Results table: distance to the site's neighbours and change in volume per atom of point defects in crystals that contain tin

For 15 point defects in crystals that contain tin, the distance to the site's neighbours and change in volume per atom were calculated in UPET 0.3.1 at the PET-OMAD-S level and are listed below.

```
crystal	crystal structure	defect	mean distance to neighbours (Å)	change in volume (%)
NbSnS2	P6_3/mmc	25% O	2.19	-9.08
SnPb4Te5	R-3m	25% In	3.10	-2.82
Si2Sn	C2/m	12.5% As	2.62	-1.08
ZnSnSb2	I-42d	Al-doped, cell of 40 atoms	2.67	-1.07
Si4Sn	R-3m	P-doped, cell of 30 atoms	2.38	-0.37
Pd9Sn2Bi	P4/mmm	25% Cd	2.82	-0.31
Si7Ge4Sn	Cm	3.57% P	2.37	-0.19
CdSn2As2	R-3m	14.3% Mg	2.85	-0.16
In4Sn3Pb	I-42m	Bi-doped, cell of 32 atoms	3.14	-0.04
Si3GeSn	Cm	Sb-doped, cell of 30 atoms	2.60	0.18
Cu2ZnSnSe4	I-4	Lu-doped, cell of 32 atoms	2.64	0.26
La2SnS5	Pbam	Bi-doped, cell of 32 atoms	2.77	0.41
LiAuSn	P6_3/mmc	8.33% Cd	3.04	1.17
Si2GeSnO8	Immm	16.7% Al	1.91	1.30
Au5Sn	R32	20% Ga	3.06	4.02
```

There is no evident trend linking distance to the site's neighbours to change in volume per atom in the data below. Distance to the site's neighbours ranges from 1.91 Å for Si2GeSnO8 with 16.7% Al up to 3.14 Å for Bi-doped In4Sn3Pb.